# Volume per atom and Fermi velocity computed for a set of crystals that contain copper

Below are the calculated volume per atom and Fermi velocity of 11 crystals that contain copper. The calculations used rSCAN as implemented in GPAW.

```
crystal     structure  volume per atom (Å³)  mean Fermi velocity (×10⁵ m/s)
YCu         CsCl type                20.725                            6.24
LaCu2          P6/mmm                20.655                            5.58
CuTe        rock salt                20.344                            9.52
ScInCu2       Heusler                16.104                            6.38
Al2Cu    antifluorite                15.703                           11.87
CuS         rock salt                14.385                            7.68
CuPd        CsCl type                13.300                            4.37
Cu2Rh       CdI2 type                12.531                            3.77
ZnCu        CsCl type                12.472                           14.09
NiCu3          I4/mmm                11.137                            5.91
CuO         rock salt                 9.261                            4.71
```

Within this set, there is no evident tendency linking volume per atom with Fermi velocity. Of all the entries, YCu reaches the largest volume per atom and CuO the smallest, with 20.725 Å³ and 9.261 Å³ respectively. Cu2Rh and ZnCu have nearly the same volume per atom (12.531 Å³ and 12.472 Å³), yet their Fermi velocities differ clearly: 3.77 ×10⁵ m/s and 14.09 ×10⁵ m/s.